## A survey of work function and surface energy in films that contain hafnium

Listed below are 6 films that contain hafnium together with their work function and surface energy, as calculated with PBEsol in VASP.

```
crystal          crystal structure    film  work function (eV)  surface energy (J/m²)
HfTi(100)                       C2  10.5 Å               3.765                   2.21
Hf2SiC(100)                 Pmn2_1   6.4 Å               4.147                   2.33
ScHf2C3(10-10)               P-3m1   8.5 Å               3.855                   3.89
HfVO4(010)                    Cmmm  13.2 Å               5.083                   0.65
HfTa2Nb2C5(010)               Imm2   4.5 Å               3.316                   1.96
HfNi2Si(001)                  Pmma  12.1 Å               4.097                   2.70
```

In this table, the surface energy and the work function show no clear relation to each other. The 3 crystals that contain carbon have a mean surface energy of 2.73 J/m², the others one of 1.85 J/m². The surface energy is highest for ScHf2C3(10-10) (3.89 J/m²) and lowest for HfVO4(010) (0.65 J/m²).